**Films with (11-20) faces that contain germanium, calculated band gap and electron affinity**

The table lists band gap and electron affinity for 6 films with (11-20) faces that contain germanium, calculated with HSEsol in VASP. Structural relaxation preceded these calculations and was done with PBE.

\begin{tabular}{lrrrr}
\hline
crystal & crystal structure & film & band gap (eV) & electron affinity (eV) \\
\hline
GeTe(11-20) & R3m & 10.6 Å & 0.966 & 4.27 \\
GeSn2Te2Se(11-20) & P3m1 & 8.7 Å & 1.077 & 4.04 \\
Ge2SnTeSe2(11-20) & P3m1 & 4.1 Å & 1.533 & 3.86 \\
Si2Ge(11-20) & P3m1 & 5.9 Å, H-capped & 2.137 & 3.12 \\
SiGe(11-20) & P-3m1 & 5.9 Å, H-capped & 2.574 & 2.96 \\
Si5Ge(11-20) & P3m1 & 3.9 Å, H-capped & 2.793 & 2.77 \\
\hline
\end{tabular}

The ranking by electron affinity is the exact reverse of the ranking by band gap.